# Surface energy, work function, mean nearest-neighbour distance and density of states near the Fermi level for a set of films that contain silicon

Calculations with revPBE, carried out in SIESTA, provide the surface energy, work function, mean nearest-neighbour distance and density of states near the Fermi level of the 7 films that contain silicon listed in the table below.

```
crystal         crystal structure    film  surface energy (J/m²)  work function (eV)  mean nearest-neighbour distance (Å)  DOS within 0.2 eV of the Fermi level (states/eV per atom)
ZrCo2Si2(100)              I4/mmm   7.4 Å                    2.6                4.16                                 2.36                                                        1.1
HfNi2Si2(100)              I4/mmm   5.6 Å                    2.2                4.27                                 2.36                                                        0.8
TiVSi4(010)                  Amm2   5.2 Å                    1.8                4.20                                 2.49                                                        0.7
TiSi(010)                    Cmmm  10.3 Å                    1.1                3.25                                 2.65                                                        0.7
CaSi2(10-11)                 R-3m   9.7 Å                    0.9                3.67                                 2.63                                                        0.6
Y2AlSi2Sn(010)               C2/m   6.2 Å                    0.9                3.36                                 2.77                                                        0.5
Pt2Si(101)                 I4/mmm   9.9 Å                    1.3                4.69                                 2.43                                                        0.4
```

- The highest density of states near the Fermi level in the table belongs to ZrCo2Si2(100), at 1.1 states/eV per atom, while the lowest is that of Pt2Si(101), at 0.4 states/eV per atom.
- As a general tendency, rather than a rule, the crystals with a higher surface energy are also those with a higher density of states near the Fermi level.
- The tendency does not hold for Pt2Si(101) and CaSi2(10-11). The surface energy is 1.3 J/m² for Pt2Si(101) and 0.9 J/m² for CaSi2(10-11), but the density of states near the Fermi level of Pt2Si(101), 0.4 states/eV per atom, is lower than the 0.6 states/eV per atom of CaSi2(10-11).